### Ionisation energy and maximum atomic spin moment in single layers, calculated values

Listed below are 8 single layers with their ionisation energy and maximum atomic spin moment, all calculated in GPAW 26.7.0 with PBEsol. Relaxation of the crystal structures was done first, with rev-vdW-DF2.

```
crystal	ionisation energy (eV)	max. spin moment of an atom (μB)
NiI2	5.141	1.257
MoCl3	5.304	0.754
CoCl2	5.751	2.443
CrGaS2Br2	5.830	2.697
MnCl2	6.189	4.376
MnGeCl6	6.191	4.271
CrBr3	6.204	2.766
ScFeCl6	7.361	3.810
```

MnCl2 has the largest maximum atomic spin moment in the table (4.376 μB). The smallest belongs to MoCl3 (0.754 μB). In most cases, a crystal with a larger maximum atomic spin moment also has a higher ionisation energy. MnCl2 has a larger maximum atomic spin moment than CrBr3 (4.376 μB against 2.766 μB). Its ionisation energy, at 6.189 eV, is nevertheless lower than the 6.204 eV of CrBr3.